**Electron affinity and minimum direct gap of films that contain oxygen**

Calculations with PBE in SIESTA give the electron affinity and minimum direct gap of 9 films that contain oxygen, collected in the table below.

| crystal | crystal structure | film | electron affinity (eV) | minimum direct gap (eV) |
|---|---|---|---|---|
| Al2O3(0001) | R-3c | 8.7 Å | 1.7 | 4.88 |
| Ta2ZnO6(001) | C2 | 5.8 Å | 1.9 | 3.87 |
| ScTaO4(010) | C2/c | 16.2 Å | 2.8 | 3.64 |
| Li2TaNbO6(11-20) | R-3 | 5.2 Å | 3.0 | 3.55 |
| ZrSiO4(110) | I4_1/amd | 9.4 Å | 3.6 | 4.23 |
| TiZnO3(11-20) | R3c | 5.1 Å | 3.8 | 2.81 |
| MgZn2O3(001) | Immm | 9.0 Å | 4.7 | 0.68 |
| SnSiO4(100) | P-42_1m | 8.9 Å | 6.0 | 1.37 |
| GeSnO4(001) | P2_1/c | 5.1 Å | 6.3 | 0.93 |

As a rule, the minimum direct gap falls as the electron affinity rises in this table. The tendency has exceptions, among them ZrSiO4(110) and ScTaO4(010). Although the electron affinity of ZrSiO4(110) is larger, at 3.6 eV against 2.8 eV, its minimum direct gap is larger: 4.23 eV against 3.64 eV. Looking at minimum direct gap alone, Al2O3(0001) leads with 4.88 eV, and MgZn2O3(001) trails with 0.68 eV.